Crystals of space group Cmmm that contain oxygen compared by lattice parameter a and effective hole mass

Calculations with PBE in SIESTA 5.4.2 gave the lattice parameter a and effective hole mass of the 7 crystals of space group Cmmm that contain oxygen in this table.

| crystal | a (Å) | hole mass (mₑ) |
|---|---|---|
| SrLi2TaNbO7 | 5.64 | 1.63 |
| Zn2SeO | 8.16 | 0.56 |
| Si2GeSnO8 | 6.23 | 1.44 |
| HfGeO4 | 6.59 | 1.70 |
| YNbO4 | 6.94 | 2.43 |
| SiGeSn2O8 | 6.46 | 1.50 |
| TiSi2SnO8 | 6.34 | 1.60 |

The effective hole mass ranges from 0.56 mₑ for Zn2SeO to 2.43 mₑ for YNbO4. In this table, effective hole mass and lattice parameter a show no clear relation.